### Net spin moment per atom, volume per atom and degree of spin polarisation near the Fermi level across a set of crystals that contain nickel

The table below gives the net spin moment per atom, volume per atom and degree of spin polarisation near the Fermi level of 12 crystals that contain nickel, calculated with PBEsol in Quantum ESPRESSO 7.5.

```
crystal,structure,net moment per atom (μB),volume per atom (Å³),degree of spin polarisation (%)
CoNiCu,P3m1,0.734,10.67,67
Fe2Co2Ni,R3m,1.776,10.75,48
MnFe2CoNi4,Pmmm,1.632,10.92,44
Co3Ni2Pd,P3m1,1.138,11.26,69
Mn2Ni5Pt,Pmmm,1.157,11.44,13
Ni2Cu2Rh,I4/mmm,0.289,11.48,53
CoNi2Pd,P-6m2,0.853,11.66,70
FeNi2Pd,R3m,1.071,11.87,69
Ni3Au,R-3m,0.455,12.37,76
MnNiRhGe,F-43m,1.029,12.70,33
CaCoNiP2,I-4m2,0.134,13.65,28
Ba2NiMoSe6,Fm-3m,0.074,23.78,19
```

Of all the crystals listed, Ba2NiMoSe6 has the largest volume per atom (23.78 Å³) and CoNiCu the smallest (10.67 Å³). Compare net spin moment per atom and volume per atom and you find that the larger the net spin moment per atom, the smaller the volume per atom, in most but not all cases. The tendency does not hold everywhere. Take Mn2Ni5Pt and CoNiCu: Mn2Ni5Pt has the larger net spin moment per atom, 1.157 μB against 0.734 μB, but its volume per atom of 11.44 Å³ is larger than the 10.67 Å³ of CoNiCu.